# Formation energies of crystals of space group P4/mmm

We calculated the formation energies of 14 crystals of space group P4/mmm with PBE, using CP2K 2026.2, and the results are collected in the following table. The mean atomic mass is not a calculated quantity but follows directly from the chemical formula.

| crystal | formation energy (eV/atom) | mean atomic mass (u) |
|---|---|---|
| CaPbF4 | −3.12 | 54 |
| La2ScGaO6 | −2.93 | 49 |
| Ba2NbSnO6 | −2.45 | 58 |
| Ba3ZrPb2O9 | −2.19 | 71 |
| HfGeO4 | −2.13 | 53 |
| LuTiN2 | −1.68 | 63 |
| TiNbN2 | −1.40 | 42 |
| AlPt5P | −0.60 | 148 |
| MgGeTeSe | −0.56 | 76 |
| HfAlNi6 | −0.48 | 70 |
| VRuSi2 | −0.36 | 52 |
| Nb3Co12W | −0.09 | 73 |
| Cd7Sb | 0.04 | 114 |
| SnPbB12 | 0.16 | 33 |

A comparison of the formation energy with the mean atomic mass reveals no clear trend for the crystals listed. The 4 crystals that contain oxygen have a mean formation energy of −2.42 eV/atom, compared with −0.81 eV/atom for the remainder. Of all entries, SnPbB12 shows the highest formation energy, 0.16 eV/atom, and CaPbF4 the lowest, −3.12 eV/atom.